**Crystals that contain aluminium: shear modulus and effective electron mass**

For 8 crystals that contain aluminium, the shear modulus and effective electron mass were calculated with PBEsol. The calculations were done in VASP. The table shows the results.

```
crystal      structure  shear modulus (GPa)  electron mass (mₑ)
Al2InSb2As        Imm2                   28                0.06
AlIn2AsP2         P3m1                   34                0.07
Al2InAs2P           Cm                   37                0.33
YAl2Ga2InN6         C2                   63                0.22
InAlN2              Cm                   79                0.16
AlF3         ReO3 type                   80                0.54
NbAlO4            P2/c                   92                1.32
AlInO3            Imma                  105                0.28
```

The largest effective electron mass in the table belongs to NbAlO4 (1.32 mₑ). The smallest effective electron mass belongs to Al2InSb2As (0.06 mₑ). Most crystals with a larger effective electron mass also show a higher shear modulus. This does not have to hold for every pair. The trend does not hold for Al2InAs2P and InAlN2. Al2InAs2P has an effective electron mass of 0.33 mₑ, while InAlN2 has 0.16 mₑ. However, Al2InAs2P has a shear modulus of 37 GPa, which is lower than the 79 GPa of InAlN2. The tendency also fails for AlF3 and AlInO3. AlF3 has an effective electron mass of 0.54 mₑ, while AlInO3 has 0.28 mₑ. So AlF3 has the larger effective electron mass. Its shear modulus is lower, though, with 80 GPa against 105 GPa for AlInO3.